### Fermi velocity and density of states near the Fermi level of crystals that contain hafnium

Here we consider 7 crystals that contain hafnium and report their Fermi velocity and density of states near the Fermi level, which were calculated at the PBE level with Quantum ESPRESSO 7.5. Before these calculations, the crystal structures had been relaxed with PBEsol. The mean atomic mass listed in the table follows from the formula alone and was not computed.

```
crystal	mean Fermi velocity (×10⁵ m/s)	DOS within 0.2 eV of the Fermi level (states/eV per atom)	mean atomic mass (u)
HfCrN2 (P4/mmm)	6.09	0.3	64.6
YHfN2 (P4/mmm)	9.38	0.2	73.9
HfN (wurtzite)	4.27	0.7	96.2
HfCrMo2 (P2/m)	4.40	0.9	105.6
ZrHf (R-3m)	4.71	1.4	134.9
ZrHf (CsCl type)	3.88	1.8	134.9
HfTa (Cmmm)	4.25	1.6	179.7
```

On the whole, the mean atomic mass is higher where the density of states near the Fermi level is higher, although the trend is not strict. Among the departures from this tendency is HfCrN2. Its density of states near the Fermi level of 0.3 states/eV per atom exceeds the 0.2 states/eV per atom of YHfN2, whereas its mean atomic mass (64.6 u) is lower than the 73.9 u found for YHfN2. For the 3 entries that contain nitrogen, the mean density of states near the Fermi level comes to 0.4 states/eV per atom. The other entries average 1.4 states/eV per atom. At one end of the range stands ZrHf (CsCl type), with a density of states near the Fermi level of 1.8 states/eV per atom, and at the other YHfN2, with 0.2 states/eV per atom.